### Crystals that contain chlorine compared by band gaps

Calculations with WC in Quantum ESPRESSO 7.5 provided the band gaps of 20 crystals that contain chlorine, which are summarized in the table below. Structural relaxation had been done separately, with PBE, prior to the calculations reported here. Note on the table: the mean atomic mass follows from the formula and is not an output of the calculations.

| crystal | structure | band gap (eV) | mean atomic mass (u) |
|---|---|---|---|
| AuTe2Cl | Cmcm | 0.00 | 121.91 |
| Cs2Au2Br5Cl | Fmm2 | 0.79 | 109.47 |
| K2Au2I3Cl3 | Fmm2 | 0.53 | 95.92 |
| Rb2HfI3Cl3 | Fmm2 | 2.33 | 92.94 |
| LaCuSbCl | R3m | 1.44 | 89.92 |
| Cs2GePbCl6 | P4/mmm | 1.32 | 75.84 |
| BiSbN2Cl2 | Cmmm | 0.00 | 71.61 |
| Cd3Br2Cl2F2 | Fmmm | 1.95 | 67.33 |
| LaCuPCl | R3m | 1.84 | 67.22 |
| CsLiBrCl | R3m | 4.11 | 63.80 |
| Rb2HfCl6 | Fm-3m | 4.11 | 62.46 |
| CsRbSnCl6 | F-43m | 2.53 | 61.09 |
| CsRbZrCl6 | F-43m | 3.62 | 58.03 |
| CsRbTiCl6 | F-43m | 2.21 | 53.22 |
| Cr2Cl5 | C2/c | 0.24 | 40.18 |
| Li6Se2ICl | P4/mmm | 3.16 | 36.19 |
| K2NCl | P-6m2 | 0.00 | 31.91 |
| Li6S2ICl | P4/mmm | 3.59 | 26.81 |
| Na2NCl | P-6m2 | 0.00 | 23.86 |
| Li2NCl | P-6m2 | 0.00 | 15.83 |

No clear connection between the band gap and the mean atomic mass can be seen in these data. The mean band gap is 2.11 eV for the crystals outside the group of 4 that contain nitrogen, and 0.00 eV within that group.